## Table of band gaps: crystals that contain hydrogen

Below are 15 crystals that contain hydrogen. Their band gaps come from rSCAN calculations run in VASP. Structural relaxation was done first, with r2SCAN, and the calculations here were run on the resulting structures. The column for mean atomic mass is taken from the formula alone.

| crystal | structure | mean atomic mass (u) | band gap (eV) |
|---|---|---|---|
| CoHSe2 | Cmcm | 54 | 0.00 |
| Cu2H3IO3 | R-3m | 34 | 0.00 |
| KMgBiH6 | P3m1 | 31 | 2.80 |
| SrH2 | Pnma | 30 | 3.58 |
| Cu2H3BrO3 | R-3m | 29 | 0.00 |
| Cu2H3ClO3 | R-3m | 24 | 0.00 |
| K6ZnCdH10 | I-42m | 23 | 4.01 |
| KLaMgH6 | P3m1 | 23 | 3.18 |
| KYMgH6 | P3m1 | 18 | 2.29 |
| TiH2 | rutile | 17 | 0.00 |
| TiH2 | I4/mmm | 17 | 0.00 |
| TiH2 | fluorite | 17 | 0.00 |
| KMgScH6 | P-6m2 | 13 | 1.44 |
| NaH | rock salt | 12 | 4.34 |
| Li4HN | I4_1/a | 7 | 2.42 |

Sorted by mean atomic mass, the crystals show no clear pattern in their band gaps. The 3 crystals that contain copper have a mean band gap of 0.00 eV, the others one of 2.00 eV.